This table holds the density and mean nearest-neighbour distance of 9 crystals that contain oxygen. All values were computed in the chgnet package at the CHGNet 0.3.0+D3(BJ) level.

| crystal | density (g/cm³) | mean nearest-neighbour distance (Å) |
|---|---|---|
| Li2BeSiO4 (Pc) | 2.7 | 1.7127 |
| Cd2SeSO8 (Amm2) | 4.7 | 1.6924 |
| LiCoO2 (R-3m) | 5.1 | 1.9681 |
| SiGeO4 (P-42_1m) | 5.2 | 1.7987 |
| GeO2 (I4_1/amd) | 5.4 | 1.8787 |
| Sb2O5 (Cmcm) | 5.5 | 1.9799 |
| SnO (Pmn2_1) | 6.0 | 2.1557 |
| CeO2 (fluorite) | 7.1 | 2.3537 |
| ZrHfO4 (P2_1/m) | 8.2 | 2.0676 |

In most cases a crystal whose density is higher than another's also has a mean nearest-neighbour distance that is larger. Compare Cd2SeSO8 and Li2BeSiO4: the density is 4.7 g/cm³ for Cd2SeSO8 and 2.7 g/cm³ for Li2BeSiO4, while the mean nearest-neighbour distance is 1.6924 Å and 1.7127 Å. So here the higher density goes with the smaller mean nearest-neighbour distance.